Calculated volume per atom, lattice parameter b and lattice parameter c for 6 crystals of space group Immm that contain chlorine are tabulated here. Method: PET-MAD-S 1.6, program: UPET 0.3.1.

| crystal | volume per atom (Å³) | b (Å) | c (Å) |
|---|---|---|---|
| Cs3BrCl2 | 44.65 | 7.107 | 15.045 |
| Rb2CdICl3 | 36.34 | 5.798 | 16.487 |
| Rb2CdI3Cl | 40.97 | 5.859 | 18.417 |
| Li4AgBr2Cl3 | 19.45 | 5.406 | 19.008 |
| Na4AgBr2Cl3 | 23.56 | 5.748 | 20.212 |
| K3Na2Cl5 | 27.43 | 6.111 | 21.397 |

In most cases a larger lattice parameter c comes with a smaller volume per atom. K3Na2Cl5 and Li4AgBr2Cl3 run against this: K3Na2Cl5 has the larger lattice parameter c (21.397 Å against 19.008 Å), yet its volume per atom is larger, 27.43 Å³ against 19.45 Å³.